Films that contain selenium: work function and density of states near the Fermi level

Below are PBE results for 8 films that contain selenium. The calculations were run in VASP 6.6.1 and give the work function and density of states near the Fermi level of each crystal. The atomic positions and cell shapes were taken from a prior PBEsol relaxation.

| crystal | crystal structure | film | work function (eV) | DOS within 0.2 eV of the Fermi level (states/eV per atom) |
|---|---|---|---|---|
| SnTeSe(11-20) | P3m1 | 10.3 Å | 4.8 | 0.4 |
| Ni5P8Se2(001) | – | 14 Å, Se at the surface | 4.8 | 0.3 |
| NiSe(11-20) | R3m | 14.8 Å | 4.9 | 0.5 |
| Fe3Te4Se2(010) | – | 9 Å, Se at the surface | 4.9 | 0.7 |
| PdSe2(110) | Pa-3 | 9.0 Å | 4.9 | 0.6 |
| NiSbSe(001) | P2_13 | 12.1 Å | 4.6 | 0.5 |
| CdCuSe2(11-20) | R3m | 4.0 Å | 5.6 | 0.8 |
| W3SeO5(110) | – | 10 Å, Se at the surface | 4.5 | 0.4 |

In this table, work function and density of states near the Fermi level mostly rise together. A few crystals may depart from this. An example against the trend is SnTeSe(11-20). Its work function of 4.8 eV exceeds the 4.6 eV of NiSbSe(001). Its density of states near the Fermi level of 0.4 states/eV per atom is nonetheless lower than that of NiSbSe(001), which is 0.5 states/eV per atom. Of all crystals listed, CdCuSe2(11-20) has the largest work function (5.6 eV). W3SeO5(110) has the smallest work function (4.5 eV).